For 12 crystals that contain titanium, we calculated the Fermi velocity and mean nearest-neighbour distance with TPSS, using VASP, and gathered the results in the table.

<table>
<tr><th>crystal</th><th>structure</th><th>mean Fermi velocity (×10⁵ m/s)</th><th>mean nearest-neighbour distance (Å)</th></tr>
<tr><td>TiH2</td><td>fluorite</td><td>1.941</td><td>1.91</td></tr>
<tr><td>TiMoN2</td><td>P-3m1</td><td>3.628</td><td>2.15</td></tr>
<tr><td>ZrTiN2</td><td>P-6m2</td><td>4.169</td><td>2.20</td></tr>
<tr><td>TiGe</td><td>P6_3/mmc</td><td>3.443</td><td>2.51</td></tr>
<tr><td>TiNi</td><td>CsCl type</td><td>3.432</td><td>2.58</td></tr>
<tr><td>TiMoGe</td><td>P3m1</td><td>2.311</td><td>2.63</td></tr>
<tr><td>TiRu</td><td>CsCl type</td><td>7.258</td><td>2.65</td></tr>
<tr><td>TiIrWMo</td><td>F-43m</td><td>3.557</td><td>2.70</td></tr>
<tr><td>TiAl2Mo</td><td>Pmmm</td><td>4.056</td><td>2.71</td></tr>
<tr><td>Ti2Cd</td><td>I4/mmm</td><td>2.788</td><td>2.82</td></tr>
<tr><td>TiAg</td><td>P4/nmm</td><td>4.012</td><td>2.84</td></tr>
<tr><td>CeTi</td><td>R-3m</td><td>2.335</td><td>3.08</td></tr>
</table>

Knowing the mean nearest-neighbour distance of a crystal here tells you little about its Fermi velocity. TiMoGe and TiRu have nearly the same mean nearest-neighbour distance, 2.63 Å and 2.65 Å, but clearly different Fermi velocities: 2.311 ×10⁵ m/s against 7.258 ×10⁵ m/s.